Crystals that contain tin, with band gap and minimum optical phonon frequency

Here are 11 crystals that contain tin. The band gap and minimum optical phonon frequency in each row come from PBEsol+D3 calculations run in SIESTA.

\begin{tabular}{lrr}
\hline
crystal & band gap (eV) & min. optical phonon at Γ (cm⁻¹) \\
\hline
SiSnC2 (R3m) & 0.8 & 170 \\
ZnIn2SnO6 (R3) & 1.0 & 122 \\
MgSn3O4 (I4mm) & 1.2 & 80 \\
MgSn3O4 (Amm2) & 0.7 & 76 \\
Cd2SnO4 (Pbam) & 0.3 & 72 \\
Li2CdSnS4 (I-42m) & 1.9 & 69 \\
SnO2 (rutile) & 0.4 & 39 \\
ZnSnSe2 (R3m) & 0.2 & 36 \\
Cs2SnI6 (Fm-3m) & 0.0 & 12 \\
CdAu2SnS4 (I-42m) & 0.0 & -36 \\
Sn3N4 (P6\_3/m) & 0.0 & -110 \\
\hline
\end{tabular}

Crystals with a larger band gap mostly have a higher minimum optical phonon frequency too. SiSnC2 and Li2CdSnS4 are one counterexample. The band gap of Li2CdSnS4 (1.9 eV) is larger than that of SiSnC2 (0.8 eV), but the minimum optical phonon frequency of Li2CdSnS4 (69 cm⁻¹) is lower than that of SiSnC2 (170 cm⁻¹).

If a phonon frequency in the table is below zero, it is imaginary, and the structure is not stable in this form. That is the convention used throughout.